### Calculated maximum gap near the Fermi level and outward shift of the neighbours for oxygen vacancies

For 10 oxygen vacancies I calculated the maximum gap near the Fermi level and outward shift of the neighbours with r2SCAN, using VASP, and collected the results below.

| crystal | crystal structure | defect | max. gap near the Fermi level (eV) | mean outward shift of neighbours (Å) |
|---|---|---|---|---|
| Ta2O5 | C2/c | O vacancy (site 3 of 3), cell of 27 atoms | 2.2 | -0.01 |
| MgZn4O5 | Cm | O vacancy (site 1 of 5), cell of 29 atoms | 2.5 | -0.21 |
| LaTa2AlO8 | C2 | O vacancy (site 2 of 4), cell of 35 atoms | 2.8 | 0.03 |
| K4Br2O | I4/mmm | O vacancy, cell of 34 atoms | 1.2 | 0.19 |
| Al2O3 | R-3 | O vacancy, cell of 39 atoms | 4.5 | -0.03 |
| HfTiO4 | P2_1/m | O vacancy (next to 2 Hf and 1 Ti), cell of 23 atoms | 2.5 | -0.04 |
| MgZn2O3 | I-4m2 | O vacancy (next to 2 Mg and 2 Zn), cell of 29 atoms | 2.3 | -0.11 |
| WO3 | Cmcm | O vacancy (next to 1 W), cell of 31 atoms | 1.5 | 0.26 |
| ThHf2O6 | P-31m | O vacancy, cell of 26 atoms | 3.1 | 0.02 |
| Na2Zn2O3 | P2_1/c | O vacancy (6-fold site), cell of 27 atoms | 2.1 | -0.55 |

There is no clear trend linking maximum gap near the Fermi level to outward shift of the neighbours among these crystals. The O vacancy in Al2O3 has the largest maximum gap near the Fermi level in the table at 4.5 eV, and the O vacancy in K4Br2O the smallest at 1.2 eV.